# Crystals of space group P6_3/mmc that contain oxygen: density, band gap and lattice parameter a

The table below gives the density, band gap and lattice parameter a of 8 crystals of space group P6_3/mmc that contain oxygen, calculated with AM05 in SIESTA.

<table>
<tr><th>crystal</th><th>density (g/cm³)</th><th>band gap (eV)</th><th>a (Å)</th></tr>
<tr><td>MgO</td><td>2.94</td><td>3.20</td><td>3.53</td></tr>
<tr><td>YCuO2</td><td>5.02</td><td>2.72</td><td>3.52</td></tr>
<tr><td>InCuO2</td><td>6.28</td><td>0.27</td><td>3.33</td></tr>
<tr><td>ScAuO2</td><td>8.35</td><td>1.81</td><td>3.21</td></tr>
<tr><td>CuScO2</td><td>4.61</td><td>2.45</td><td>3.21</td></tr>
<tr><td>ScAgO2</td><td>5.61</td><td>2.18</td><td>3.20</td></tr>
<tr><td>GaCuO2</td><td>6.20</td><td>0.91</td><td>2.98</td></tr>
<tr><td>AlCuO2</td><td>5.08</td><td>1.96</td><td>2.86</td></tr>
</table>

The density and the band gap tend to move in opposite directions: crystals with a higher density mostly show a smaller band gap. An exception can be seen in YCuO2, whose density (5.02 g/cm³) is higher than that of CuScO2 (4.61 g/cm³), while its band gap (2.72 eV) is larger than that of CuScO2 (2.45 eV). Down the group, the band gap becomes smaller at each step, as the series AlCuO2 1.96 eV, GaCuO2 0.91 eV, InCuO2 0.27 eV shows. The band gap ranges from 0.27 eV for InCuO2 to 3.20 eV for MgO.